The table covers 10 crystals that contain nitrogen. Its columns give the transverse speed of sound and maximum zone-centre phonon frequency without LO shift, computed with MACE-MPA-0+D3(BJ) in MACE 0.3.16.

```
crystal	structure	transverse speed of sound (km/s)	max. phonon at Γ, no LO shift (cm⁻¹)
Al2Ga6P7N	Pm	3.295	485.6
TaNb3N4	Pmm2	4.134	546.3
Sc7AlN8	Fmm2	4.545	582.5
Y2Sc2AlN5	C2/m	4.934	621.4
Sc4AlInN6	C2/m	5.320	639.4
YAlN2	P3m1	2.998	677.1
SrLi4N2	I4_1/amd	3.243	765.0
Ge2SnN4	P2_1/m	2.935	798.5
MgGeN2	R3m	3.909	803.0
HfSi5N8	R-3m	6.214	952.2
```

HfSi5N8 has the highest transverse speed of sound in the table, at 6.214 km/s. Ge2SnN4 has the lowest transverse speed of sound, at 2.935 km/s. There is no clear link between transverse speed of sound and maximum zone-centre phonon frequency without LO shift in this table. Compare Al2Ga6P7N and SrLi4N2. The transverse speed of sound is nearly equal, 3.295 km/s against 3.243 km/s, but the maximum zone-centre phonon frequency without LO shift is not: 485.6 cm⁻¹ for Al2Ga6P7N, 765.0 cm⁻¹ for SrLi4N2.